Computed work function and mean nearest-neighbour distance across films with (10-11) faces

We report the work function and mean nearest-neighbour distance of 10 films with (10-11) faces, calculated at the r2SCAN level with VASP.

| crystal | crystal structure | film | work function (eV) | mean nearest-neighbour distance (Å) |
|---|---|---|---|---|
| BaSr4(10-11) | R-3m | 10.9 Å | 2.425 | 4.227 |
| Ag(10-11) | R-3m | 9.8 Å | 4.370 | 2.864 |
| GeSb2Te2Se2(10-11) | R-3m | 3.5 Å | 4.883 | 2.765 |
| BaSi2(10-11) | P6/mmm | 17.3 Å | 3.067 | 2.703 |
| RhPb(10-11) | P6/mmm | 12.1 Å | 4.156 | 2.665 |
| Ba2N(10-11) | R-3m | 10.1 Å | 2.011 | 2.647 |
| Al(10-11) | R-3m | 17.5 Å | 4.246 | 2.597 |
| Y2C(10-11) | R-3m | 12.2 Å | 2.859 | 2.418 |
| Ca2N(10-11) | R-3m | 9.1 Å | 2.390 | 2.356 |
| MoB2(10-11) | P6/mmm | 8.2 Å | 4.918 | 1.892 |

Across the set, mean nearest-neighbour distance spans 1.892 Å (MoB2(10-11)) to 4.227 Å (BaSr4(10-11)). Within this table, work function gives little indication of mean nearest-neighbour distance.